## Films with (11-20) faces: ionisation energy, electron affinity and minimum direct gap

Calculations with vdW-DF-C09 in SIESTA 5.4.2 give the ionisation energy, electron affinity and minimum direct gap of the 9 films with (11-20) faces shown in the table. The crystal structures were relaxed beforehand with PBE.

```
crystal,crystal structure,film,ionisation energy (eV),electron affinity (eV),minimum direct gap (eV)
AlInSbAs(11-20),P3m1,19.7 Å,4.769,4.365,0.4
GeSnTeSe(11-20),R3m,6.4 Å,4.811,4.171,1.0
Al2Ga3As5(11-20),R3m,8.1 Å,5.114,3.967,1.4
MgZnCdO3(11-20),P3m1,5.0 Å,5.338,3.858,1.5
Al2AsP(11-20),P3m1,7.9 Å,5.597,3.775,1.8
AlWN2(11-20),P3m1,6.0 Å,3.914,3.577,0.4
TiSiC2(11-20),P3m1,8.0 Å,3.957,3.292,0.7
ScGaN2(11-20),P3m1,5.1 Å,4.325,2.845,1.6
Li4CuAgSb2(11-20),R3m,4.6 Å,3.169,2.649,0.5
```

A larger minimum direct gap tends to go with a higher ionisation energy. Although the minimum direct gap of TiSiC2(11-20) is larger than that of AlInSbAs(11-20) (0.7 eV against 0.4 eV), its ionisation energy is lower (3.957 eV against 4.769 eV).